The table below lists the density, volume per atom and band gap of 7 crystals of space group P2_1, calculated with PBE in VASP 6.6.1. Unlike the other columns, the mean atomic mass is not computed but simply read off from the formula.

<table>
<tr><th>crystal</th><th>density (g/cm³)</th><th>mean atomic mass (u)</th><th>volume per atom (Å³)</th><th>band gap (eV)</th></tr>
<tr><td>Si2C</td><td>2.91</td><td>22.73</td><td>12.98</td><td>0.0</td></tr>
<tr><td>BeH2</td><td>0.70</td><td>3.68</td><td>8.67</td><td>5.8</td></tr>
<tr><td>Bi2Te2O</td><td>7.73</td><td>137.83</td><td>29.60</td><td>0.9</td></tr>
<tr><td>ZrTaO4</td><td>8.08</td><td>56.03</td><td>11.51</td><td>0.0</td></tr>
<tr><td>NiGe3</td><td>6.93</td><td>69.15</td><td>16.57</td><td>0.0</td></tr>
<tr><td>MgSiH6O6</td><td>2.58</td><td>11.03</td><td>7.11</td><td>5.4</td></tr>
<tr><td>In2SiS</td><td>4.29</td><td>72.45</td><td>28.03</td><td>0.2</td></tr>
</table>

The density ranges from 0.70 g/cm³ for BeH2 up to 8.08 g/cm³ for ZrTaO4. In general, where the density is higher, the mean atomic mass is higher too, with some exceptions. ZrTaO4 and In2SiS go against this: ZrTaO4 has a density of 8.08 g/cm³ and In2SiS one of 4.29 g/cm³, but the mean atomic mass is 56.03 u for ZrTaO4 and 72.45 u for In2SiS, so that of ZrTaO4 is lower. Compared with ZrTaO4, In2SiS has heavier atoms, yet it is less dense. That is because each of its atoms has more space, 28.03 Å³ against 11.51 Å³. Density is mean atomic mass over volume per atom, and here the volume term wins. As a rule, PBE slightly overestimates volumes, and the densities come out slightly low as a result.